### Table of lattice parameter a and elastic constant C33 for crystals of space group I4/m that contain sulfur

This table holds calculated values, not measured ones: the lattice parameter a and elastic constant C33 of 6 crystals of space group I4/m that contain sulfur, obtained with PET-OMAD-S in UPET.

```
crystal,a (Å),C33 (GPa)
Sr2MgWS6,6.5365,112.16
Ba2CaReS6,6.8644,88.93
Tl2TeS4,7.3857,34.30
Mg5TeS4,8.4236,124.18
Sn4S5,8.7855,119.61
Ti5S4,9.3578,196.15
```

Crystals with a larger lattice parameter a mostly have a higher elastic constant C33 as well. The tendency does not hold for Tl2TeS4 and Sr2MgWS6. The lattice parameter a of Tl2TeS4 is 7.3857 Å and that of Sr2MgWS6 is 6.5365 Å, but the elastic constant C33 of Tl2TeS4, 34.30 GPa, is lower than the 112.16 GPa of Sr2MgWS6.